For 9 crystals of space group P4/nmm that contain oxygen, the formation energy and band gap were calculated with PBE using GPAW 26.7.0, and the results are collected in the table below. Note on the mean atomic mass: it follows from the composition and is not an output of the calculations.

```
crystal     formation energy (eV/atom)  band gap (eV)  mean atomic mass (u)
Mg3SiO5                        −2.6972           3.85                    20
BaNaZrBiO6                     −2.1866           1.29                    56
WMoO6                          −2.0351           0.00                    47
Zn3SiO5                        −1.7522           1.77                    34
Cd3SiO5                        −1.6110           0.95                    49
Hg3SiO5                        −1.0303           0.00                    79
CuBiTeO                        −0.5487           0.00                   104
Bi2Te2O                        −0.4642           0.48                   138
As2Te2O                        −0.1007           0.00                    84
```

In the series Zn3SiO5 1.77 eV, Cd3SiO5 0.95 eV, Hg3SiO5 0.00 eV, where only one element changes down a group, the band gap falls at every step. On the whole, the band gap tends to fall as the formation energy rises. Compare Bi2Te2O with WMoO6: the former has the higher formation energy, at −0.4642 eV/atom against −2.0351 eV/atom, but its band gap of 0.48 eV is larger than the 0.00 eV of WMoO6. The 4 crystals that contain silicon have a mean band gap of 1.64 eV, compared with 0.35 eV for the rest.

Calculations with PBE generally give band gaps that are smaller than measured.